Volume per atom and Debye temperature in a set of crystals that contain cobalt

The 16 crystals that contain cobalt in the table below are compared by their volume per atom and Debye temperature, which were computed with UPET at the PET-OMat-S level.

```
crystal     structure  volume per atom (Å³)  elastic Debye temperature (K)
HfCoNiSi2       I-4m2                13.438                          427.9
CoCuAuSn         P3m1                17.467                          181.1
Al2Co5Cu         P3m1                11.758                          479.6
MnFe2CoPt2     P4/mmm                13.473                          326.6
Co10NiAg         P3m1                11.463                          426.9
CrCoGe2          P2_1                13.189                          424.0
MnCo2Ge       Heusler                11.793                          471.4
CrCo2Si       Heusler                11.198                          497.3
Co2NiPt          Pmmm                12.211                          393.9
Al2CoRu        P4/mmm                12.655                          541.6
CoRh             Cmcm                12.736                          421.7
ZrHfCo4Si4       C2/m                13.457                          501.7
Co2NiPdGe4         Pm                14.181                          349.0
Zr2TaCo3           Cm                15.875                          232.0
Ti4CoNiCu2       P4mm                13.883                          422.7
CoIrSiGe         Pmm2                13.399                          363.9
```

The Debye temperature and the volume per atom appear to be inversely linked, since a higher Debye temperature generally comes with a smaller volume per atom in this set. When ZrHfCo4Si4 and Co2NiPt are compared, the tendency is reversed: ZrHfCo4Si4 has the higher Debye temperature, 501.7 K against 393.9 K, yet its volume per atom is larger, 13.457 Å³ against 12.211 Å³. The Debye temperature ranges from 181.1 K for CoCuAuSn, which has the lowest Debye temperature, up to 541.6 K for Al2CoRu, which has the highest Debye temperature.